Here we have 11 crystals that contain antimony, and the table gives their band gaps as we calculate them with MS2 in GPAW 26.7.0. Before these calculations, we relax the crystal structures with a different method, PBEsol. One column is not a calculated result: the mean atomic mass, which we read off the formula.

| crystal | structure | band gap (eV) | mean atomic mass (u) |
|---|---|---|---|
| Ga3SbAsP | P3m1 | 0.00 | 72.8 |
| Al8SbAs7 | Pmm2 | 1.33 | 53.9 |
| AlGaSbAs | P3m1 | 0.70 | 73.3 |
| AlInSbP | P3m1 | 0.51 | 73.6 |
| CdHgSb | half-Heusler | 0.00 | 144.9 |
| K2BiSbS4 | C2/m | 1.19 | 67.1 |
| In3SbAs2 | P3m1 | 0.00 | 102.7 |
| TaNbSb2 | Imm2 | 0.00 | 129.3 |
| Rb2AuSbI6 | P4/mmm | 0.00 | 125.1 |
| Al3SbAsP | P3m1 | 0.82 | 51.4 |
| Ta2NbSbO10 | Pm | 2.25 | 52.6 |

When the band gap goes up, the mean atomic mass mostly goes down. Compare Al8SbAs7 with Al3SbAsP. With 1.33 eV against 0.82 eV, Al8SbAs7 has the larger band gap, yet its mean atomic mass of 53.9 u comes out higher than the 51.4 u we find for Al3SbAsP.